### Crystals of two elements: Fermi velocity, net spin moment per atom and density of states near the Fermi level

The workflow computed Fermi velocity, net spin moment per atom and density of states near the Fermi level for 11 crystals of two elements. It used r2SCAN+rVV10 as the method and VASP as the program. The results are collected in the following table. Structure relaxation was done in a separate step with PBE. The mean atomic mass is not a calculated result. It follows directly from the chemical formula.

| crystal | structure | mean Fermi velocity (×10⁵ m/s) | net moment per atom (μB) | mean atomic mass (u) | DOS within 0.2 eV of the Fermi level (states/eV per atom) |
|---|---|---|---|---|---|
| FeCo | CsCl type | 6.8 | 2.414 | 57.4 | 0.331 |
| CoPt | CsCl type | 4.6 | 1.210 | 127.0 | 0.774 |
| CoIr | R-3m | 4.0 | 1.325 | 125.6 | 1.138 |
| Fe3Co | Fm-3m | 5.5 | 2.438 | 56.6 | 0.396 |
| CoPd | R-3m | 3.6 | 1.115 | 82.7 | 1.089 |
| VPt3 | I4/mmm | 3.7 | 0.263 | 159.0 | 0.769 |
| FePd | CsCl type | 3.3 | 1.779 | 81.1 | 1.062 |
| Ni3Au | Fm-3m | 3.1 | 0.471 | 93.3 | 1.038 |
| Ni3Pd | Fm-3m | 3.5 | 0.606 | 70.6 | 1.025 |
| MnSb | NiAs type | 6.1 | 1.751 | 88.3 | 0.414 |
| ZrCu | CsCl type | 2.9 | 0.000 | 77.4 | 1.410 |

The largest net spin moment per atom in the table is that of Fe3Co, 2.438 μB. The smallest is that of ZrCu, 0.000 μB. As a rule, the net spin moment per atom is larger in crystals whose Fermi velocity is higher.

CoPt and FePd are an example of an exception. Although the Fermi velocity of CoPt is higher, at 4.6 ×10⁵ m/s against 3.3 ×10⁵ m/s, its net spin moment per atom is smaller, at 1.210 μB against 1.779 μB. The comparison of VPt3 with Ni3Pd gives another exception. VPt3 reaches the higher Fermi velocity of the two, with 3.7 ×10⁵ m/s for VPt3 and 3.5 ×10⁵ m/s for Ni3Pd. For net spin moment per atom, the value of VPt3 is smaller, with 0.263 μB for VPt3 and 0.606 μB for Ni3Pd. Averaged over the 3 crystals that contain iron, the net spin moment per atom is 2.210 μB. Averaged over the others, it is 0.843 μB.